The table below lists the outward shift of the neighbours and maximum shift of a host atom of 13 point defects in crystals that contain palladium, all calculated with PBEsol in the unnamed plane-wave code.

| crystal | crystal structure | defect | mean outward shift of neighbours (Å) | max. shift of a host atom (Å) |
|---|---|---|---|---|
| PdPt3Si4 | Pm | Pt vacancy (site 1 of 3), cell of 31 atoms | -0.10 | 0.22 |
| LuInPd | P-62m | Pd vacancy (next to 6 In and 3 Lu), cell of 26 atoms | -0.09 | 0.31 |
| LiMnPd2 | Heusler | Pd vacancy, cell of 31 atoms | -0.08 | 0.10 |
| Sc2Al3Pd3 | P-4m2 | Al-on-Sc antisite (next to 4 Al and 8 Pd), cell of 32 atoms | -0.06 | 0.09 |
| LuPd3 | Cu3Au type | Lu vacancy, cell of 31 atoms | -0.05 | 0.05 |
| PdPtW | Imm2 | Pd vacancy, −1.2% biaxial strain in the (001) plane, cell of 26 atoms | -0.03 | 0.09 |
| CuPd3 | I4/mmm | Cu vacancy, cell of 31 atoms | -0.02 | 0.02 |
| NbCuPd6 | P4/mmm | Cu-on-Pd antisite (next to 4 Cu and 8 Pd), cell of 32 atoms | -0.02 | 0.03 |
| LaScPd6 | P4/mmm | Sc-on-Pd antisite (next to 8 Pd and 4 Sc), cell of 32 atoms | 0.03 | 0.19 |
| CuPd2Sn | P4/mmm | Sn-on-Pd antisite, cell of 32 atoms | 0.04 | 0.19 |
| Ta2PdSe5 | – | Pd-on-Se antisite (next to 2 Pd and 2 Ta), sheet, cell of 32 atoms | 0.09 | 0.18 |
| PdSnS | Pca2_1 | S-on-Pd antisite, cell of 24 atoms | 0.15 | 0.23 |
| PdTe | P4_2/m | Te-on-Pd antisite (site 2 of 3), cell of 32 atoms | 0.32 | 0.32 |

Reading down the maximum shift of a host atom column, the Te-on-Pd antisite in PdTe has the largest value at 0.32 Å, and the Cu vacancy in CuPd3 has the smallest at 0.02 Å. Comparing maximum shift of a host atom with outward shift of the neighbours, we find no clear relation between the two in this table. The mean maximum shift of a host atom is 0.08 Å for the 3 crystals that contain copper and 0.18 Å for those that do not.